**Longitudinal speed of sound and Debye temperature of crystals of three elements**

We ran PBE+D3(BJ) calculations in CP2K for 8 crystals of three elements. The table shows the resulting longitudinal speed of sound and Debye temperature.

| crystal | longitudinal speed of sound (km/s) | elastic Debye temperature (K) |
|---|---|---|
| Cd4Te3Se (P-43m) | 3.20 | 152 |
| CdHgS2 (P-4m2) | 3.56 | 176 |
| BaCdO2 (P4/mmm) | 4.64 | 319 |
| CsPbBr3 (cubic perovskite) | 2.69 | 136 |
| SnSeS (Imma) | 3.77 | 250 |
| BPO4 (I-4) | 7.44 | 721 |
| Sn4As3P (Pm-3m) | 4.39 | 288 |
| Au2ICl (Amm2) | 2.09 | 116 |

The highest longitudinal speed of sound is found for BPO4 (7.44 km/s), the lowest longitudinal speed of sound for Au2ICl (2.09 km/s). The Debye temperature and the longitudinal speed of sound put the crystals in the same order, without exception.